Calculations with PBE in GPAW supply the lattice parameter a and formation energy of the 14 crystals of space group P6/mmm that contain silicon gathered in the following table. Mean atomic masses are taken from the formula rather than from the calculations.

| crystal | a (Å) | mean atomic mass (u) | formation energy (eV/atom) |
|---|---|---|---|
| CoSi2 | 4.174 | 38.4 | 0.32 |
| RuSi2 | 4.142 | 52.4 | 0.25 |
| ZrFe6Si6 | 4.901 | 45.8 | -0.49 |
| LaPd2Si3 | 5.412 | 72.7 | -0.62 |
| CaZrRh6Si4 | 5.485 | 71.8 | -0.82 |
| SrSi2 | 4.162 | 47.9 | -0.31 |
| TiFe6Si6 | 4.859 | 42.4 | -0.45 |
| MgZrIr6Si4 | 5.467 | 115.1 | -0.56 |
| LaFe3Si2 | 5.318 | 60.4 | -0.41 |
| Si2Sn | 4.237 | 58.3 | 0.44 |
| WSi2 | 4.336 | 80.0 | 0.34 |
| HfFe6Si6 | 4.894 | 52.5 | -0.47 |
| CaZrNi6Si4 | 5.100 | 49.7 | -0.60 |
| LuSi2 | 4.096 | 77.0 | -0.41 |

- At the top of the range in lattice parameter a stands CaZrRh6Si4 with 5.485 Å, while LuSi2, with 4.096 Å, sits at the bottom.
- In general, a larger lattice parameter a goes with a lower formation energy, though not in every case.
- Against this tendency, WSi2 has a larger lattice parameter a than LuSi2 (4.336 Å against 4.096 Å) but a higher formation energy (0.34 eV/atom against -0.41 eV/atom).
- The 4 crystals that contain zirconium have a mean lattice parameter a of 5.238 Å, the others one of 4.563 Å.
- Despite almost equal lattice parameters a, 4.142 Å for RuSi2 and 4.096 Å for LuSi2, the two differ clearly in formation energy: 0.25 eV/atom against -0.41 eV/atom.